# Calculated minimum direct gap, effective electron mass and volume per atom of crystals of space group R-3m

This table gives calculated values, not measured ones: the minimum direct gap, effective electron mass and volume per atom of 6 crystals of space group R-3m, obtained with PBE+D3(BJ) in SIESTA.

| crystal | minimum direct gap (eV) | electron mass (mₑ) | volume per atom (Å³) |
|---|---|---|---|
| CaCl2 | 5.6 | 0.85 | 26.683 |
| LiGaF4 | 4.6 | 0.60 | 10.292 |
| LiInF4 | 3.9 | 0.58 | 11.793 |
| CdCl2 | 3.7 | 0.36 | 24.693 |
| LiAgCl2 | 3.2 | 0.39 | 18.765 |
| AgBiO2 | 2.0 | 0.44 | 18.891 |

In this table, the volume per atom and the effective electron mass show no clear relation.